Here are calculated outward shift of the neighbours, gap between filled and empty levels and maximum shift of a host atom for 15 point defects in crystals that contain scandium. The calculations were done with r2SCAN in VASP.

| crystal | crystal structure | defect | mean outward shift of neighbours (Å) | gap between filled and empty levels (eV) | max. shift of a host atom (Å) |
|---|---|---|---|---|---|
| Y2Sc2InN5 | R-3m | N vacancy (next to 6 Sc), cell of 29 atoms | 0.1 | 0.00 | 0.12 |
| ScAl2N3 | Cm | Al-on-Sc antisite (site 2 of 2), cell of 36 atoms | -0.2 | 4.00 | 0.21 |
| Sc2CdO4 | spinel | Sc vacancy, cell of 27 atoms | 0.2 | 0.00 | 0.28 |
| MgSc2S4 | spinel | Mg-on-S antisite, cell of 28 atoms | 0.6 | 0.00 | 1.97 |
| Sc3InN4 | I4/mmm | Sc-on-In antisite, cell of 32 atoms | -0.1 | 0.91 | 0.05 |
| ScInN2 | R-3m | Sc-on-In antisite, cell of 28 atoms | 0.0 | 2.12 | 0.05 |
| LaScAl2O6 | Imm2 | Sc-on-La antisite, cell of 40 atoms | -0.2 | 4.07 | 0.35 |
| Sc2AlInO6 | R3 | O vacancy (site 2 of 2), cell of 39 atoms | 0.0 | 2.13 | 0.31 |
| Y3Sc2AlN6 | P3m1 | N vacancy (site 1 of 6), cell of 35 atoms | 0.1 | 0.00 | 0.21 |
| ScAl3C3 | P6_3/mmc | C vacancy (5-fold site), cell of 41 atoms | 0.0 | 0.00 | 0.11 |
| ScAlN2 | R3m | Sc vacancy, cell of 27 atoms | 0.1 | 0.94 | 0.25 |
| Sc4AlN5 | I4/m | N vacancy (next to 1 Al and 5 Sc), cell of 29 atoms | 0.1 | 0.00 | 0.11 |
| Sc3GaIn4N8 | P3m1 | In-on-Sc antisite (site 2 of 3), cell of 48 atoms | 0.1 | 1.12 | 0.13 |
| Sc3AlN4 | R-3m | N vacancy (next to 3 Al and 3 Sc), cell of 31 atoms | 0.1 | 0.00 | 0.10 |
| YSc2InN4 | P2/m | In-on-Sc antisite (site 1 of 2), cell of 32 atoms | 0.1 | 1.32 | 0.07 |

As a rule, the larger the gap between filled and empty levels, the smaller the outward shift of the neighbours, although the trend is not strict. The Sc vacancy in ScAlN2 does not fit the trend. Compared with the C vacancy in ScAl3C3, its gap between filled and empty levels is larger (0.94 eV against 0.00 eV), while its outward shift of the neighbours is larger (0.1 Å against 0.0 Å). I also found the In-on-Sc antisite in YSc2InN4 and the Sc-on-In antisite in Sc3InN4 going against it. With 1.32 eV against 0.91 eV, the In-on-Sc antisite in YSc2InN4 has a larger gap between filled and empty levels than the Sc-on-In antisite in Sc3InN4, while its outward shift of the neighbours of 0.1 Å is larger than that of the Sc-on-In antisite in Sc3InN4, which is -0.1 Å.